# Table of volume per atom and formation energy for crystals that contain tellurium

Calculated values only: volume per atom and formation energy of 12 crystals that contain tellurium, obtained with VASP 6.6.1 at the PBE+D3(BJ) level.

```
crystal      structure  volume per atom (Å³)  formation energy (eV/atom)
GaSb3Te5S          R3m                28.669                       -0.15
Sb4Te5Se          P2/m                30.632                       -0.15
NbSbTe4          P-6m2                27.409                       -0.16
InBiSb4Te9          Cm                31.589                       -0.16
Bi2Sb4Te8Se         Cm                31.644                       -0.17
Ga4PbTe7         P-3m1                26.901                       -0.19
VPTe2Se2          P2/m                22.401                       -0.22
HfWMo2Te8           Pm                24.837                       -0.28
Pt3Te2Se4         P3m1                21.106                       -0.37
TiPt2Te5Se        P3m1                24.285                       -0.52
Nb3WTeSe7         P3m1                21.433                       -0.70
Hf2TeSe2S           Pm                25.127                       -1.28
```

The 5 crystals that contain antimony have a mean formation energy of -0.16 eV/atom. The others average -0.51 eV/atom. Broadly, where the formation energy is higher, the volume per atom is larger too. Compare GaSb3Te5S with Bi2Sb4Te8Se. The formation energy of GaSb3Te5S is -0.15 eV/atom, that of Bi2Sb4Te8Se -0.17 eV/atom, and yet the volume per atom of GaSb3Te5S (28.669 Å³) is smaller than that of Bi2Sb4Te8Se (31.644 Å³).